**Calculated formation energy, density of states near the Fermi level and volume per atom of crystals that contain nickel**

This table contains 12 crystals that contain nickel. Their formation energy, density of states near the Fermi level and volume per atom were computed in VASP 6.6.1 with TPSS. The mean atomic mass is included for reference and follows from the formula rather than from the calculations.

| crystal | structure | formation energy (eV/atom) | mean atomic mass (u) | DOS within 0.2 eV of the Fermi level (states/eV per atom) | volume per atom (Å³) |
|---|---|---|---|---|---|
| Al4NiPt3 | R3 | -0.922 | 93.98 | 0.198 | 14.096 |
| Ga3Ni5 | Cmmm | -0.427 | 62.83 | 0.469 | 11.542 |
| TiNi3 | Cu3Au type | -0.473 | 55.99 | 0.499 | 11.392 |
| CoNiSi2 | P4/mmm | -0.437 | 43.45 | 0.505 | 10.665 |
| NbCoNiIr | Pmmm | -0.327 | 100.69 | 0.506 | 13.142 |
| Ni2SeS | R-3m | -0.151 | 57.10 | 0.646 | 14.123 |
| FeNiSb | P-62m | 0.113 | 78.77 | 0.704 | 14.764 |
| Mn2CoNi | P4/mmm | -0.064 | 56.88 | 0.708 | 11.787 |
| NiW3 | Cu3Au type | 0.197 | 152.55 | 0.776 | 14.670 |
| NiMo3 | Cu3Au type | 0.115 | 86.64 | 0.824 | 14.322 |
| NiMo5 | P-6m2 | 0.362 | 89.74 | 1.132 | 15.065 |
| NiRu2 | P-62m | 0.118 | 86.94 | 1.163 | 12.621 |

The largest volume per atom in the table is found for NiMo5 (15.065 Å³), the smallest for CoNiSi2 (10.665 Å³). Where the volume per atom is larger, the formation energy is mostly higher too.

Against the trend, a larger volume per atom is found for Al4NiPt3 than for Ga3Ni5 (14.096 Å³ and 11.542 Å³), whereas the formation energy of Al4NiPt3 is lower: -0.922 eV/atom, compared with -0.427 eV/atom. The 3 crystals that contain cobalt have a mean volume per atom of 11.865 Å³. For the others, the mean is 13.622 Å³. The volume per atom of Al4NiPt3, 14.096 Å³, is close to that of Ni2SeS, 14.123 Å³. The formation energy, however, is -0.922 eV/atom for Al4NiPt3 and -0.151 eV/atom for Ni2SeS.